On the band gap and mean nearest-neighbour distance of crystals of space group Amm2 that contain oxygen

We consider here 10 crystals of space group Amm2 that contain oxygen, whose band gap and mean nearest-neighbour distance were computed with PBE in VASP 6.6.1 and are listed in the table that follows.

```
crystal       band gap (eV)  mean nearest-neighbour distance (Å)
Zn4Se3O                 0.0                                2.261
TiFeBi2O6               0.2                                1.936
LaLu2AlO6               3.5                                2.105
ReMoTeO9                0.0                                1.829
KMg2Zn2AsO3             0.5                                2.115
LaNbPb2O6               2.7                                2.086
KLaTi2O6                2.1                                2.066
WGeO5                   0.0                                1.877
Na2TaNbO6               3.7                                1.971
Ba2Sr2RuMoO8            0.2                                2.183
```

The 3 crystals that contain lanthanum have a mean band gap of 2.8 eV, the remainder one of 0.7 eV. One looks in vain here for a systematic link between the band gap and the mean nearest-neighbour distance.